### Summary of computed shear modulus and Poisson's ratio for crystals of space group F-43m

We calculated the shear modulus and Poisson's ratio of 11 crystals of space group F-43m with PBEsol as implemented in the unnamed code, and the values are collected in the table.

```
crystal     shear modulus (GPa)  Poisson's ratio
SnSiO4                    22.29            0.405
AlAgPtRu                  55.79            0.376
TaIrWMo                   90.13            0.361
SiGeO4                    40.45            0.361
MgIn4CdO8                 51.04            0.338
LiInCo4Se8                32.13            0.325
MnAlFeCo                  86.75            0.323
LiAlCo4Se8                35.90            0.314
PtTeS                     22.17            0.293
LiLuRhSb                  58.48            0.279
Ga7InSb8                  26.96            0.270
```

A comparison of the Poisson's ratio with the shear modulus revealed no systematic connection for these crystals. The highest shear modulus in the set belonged to TaIrWMo, at 90.13 GPa, while PtTeS had the lowest shear modulus, at 22.17 GPa.